Here we compare 13 crystals that contain germanium. We calculate their mean nearest-neighbour distance and density with LDA, using CP2K 2026.2. The formula gives the mean atomic mass directly, independent of the calculations.

```
crystal,mean nearest-neighbour distance (Å),density (g/cm³),mean atomic mass (u)
Ge15Pb (P3m1),2.43,5.923,81.0
Si8Ge7C (F-43m),2.23,4.064,46.6
Si3Ge2PbC2 (P3m1),2.13,6.084,57.6
Ca3GeS (Imma),2.73,2.755,45.0
Ge3Pb (P3m1),2.50,6.939,106.3
SiGe (P6_3mc),2.37,4.061,50.4
Mo3Ge (Pm-3n),2.51,10.292,90.1
Si2GeC (R3m),2.01,4.050,35.2
Si4Ge11Sn (Pm),2.39,4.902,64.4
Si3Ge11Sn2 (Pm),2.42,5.136,70.0
Zr3TiNi4Ge4 (P-43m),2.45,7.561,70.6
Ge3Sn (P2_1/m),2.48,5.707,84.1
Sc2GeS4 (I-4m2),2.51,3.578,41.5
```

- The mean atomic mass and the density mostly go up together in this table.
- Ca3GeS and Si2GeC break the tendency. The mean atomic mass is higher for Ca3GeS (45.0 u, against 35.2 u), while the density is lower for Ca3GeS (2.755 g/cm³, against 4.050 g/cm³).
- Why is Ca3GeS less dense than Si2GeC although its atoms are heavier? Density equals mean atomic mass over volume per atom, and the volume per atom of Ca3GeS is 27.1 Å³, against 14.4 Å³ for Si2GeC. That larger volume more than makes up for the heavier atoms.
- We find a further counterexample in Si3Ge11Sn2 and Si3Ge2PbC2. The mean atomic mass of Si3Ge11Sn2 is higher (70.0 u compared with 57.6 u), but the density of Si3Ge11Sn2 is lower than that of Si3Ge2PbC2, at 5.136 g/cm³ against 6.084 g/cm³.
- Si3Ge11Sn2 has heavier atoms, yet it is the less dense of the two. The reason is that its atoms take up more room, 22.6 Å³ against 15.7 Å³ for Si3Ge2PbC2. Density is the mean atomic mass divided by the volume per atom, so the extra volume outweighs the extra mass.